## Table of electron affinity and ionisation energy for films that contain gallium

For 9 films that contain gallium we computed the electron affinity and ionisation energy at the PBE+D4 level in CP2K. The results are given in the following table. Before these calculations, all structures were relaxed with PBEsol.

| crystal | crystal structure | film | electron affinity (eV) | ionisation energy (eV) |
|---|---|---|---|---|
| GaInN2(11-20) | P3m1 | 8.4 Å | 4.588 | 5.35 |
| AlGa4As5(100) | I-4 | 18.0 Å | 3.997 | 4.94 |
| Ga2InSb2As(11-20) | P3m1 | 6.5 Å | 4.472 | 4.58 |
| GaInSb2(11-20) | R3m | 6.7 Å | 4.480 | 4.51 |
| Ga2PN(11-20) | R3m | 3.5 Å | 3.294 | 5.70 |
| GaN(10-10) | wurtzite | 8.3 Å | 3.979 | 5.64 |
| GaP(110) | zinc blende | 7.7 Å | 4.164 | 5.36 |
| GaAlN2(11-20) | R3m | 9.4 Å | 3.583 | 5.67 |
| GaB2As3(110) | Cmc2_1 | 5.4 Å | 4.345 | 5.08 |

Looking at the electron affinity, GaInN2(11-20) comes out on top with 4.588 eV, and Ga2PN(11-20) comes last with 3.294 eV. Broadly speaking, the crystals whose ionisation energy is higher are the ones whose electron affinity is smaller. One exception is GaInN2(11-20) compared with AlGa4As5(100): GaInN2(11-20) has the higher ionisation energy of the two (5.35 eV against 4.94 eV), yet its electron affinity is larger (4.588 eV against 3.997 eV). If we take only the 3 crystals that contain indium, the mean electron affinity is 4.513 eV. For the rest it is 3.894 eV.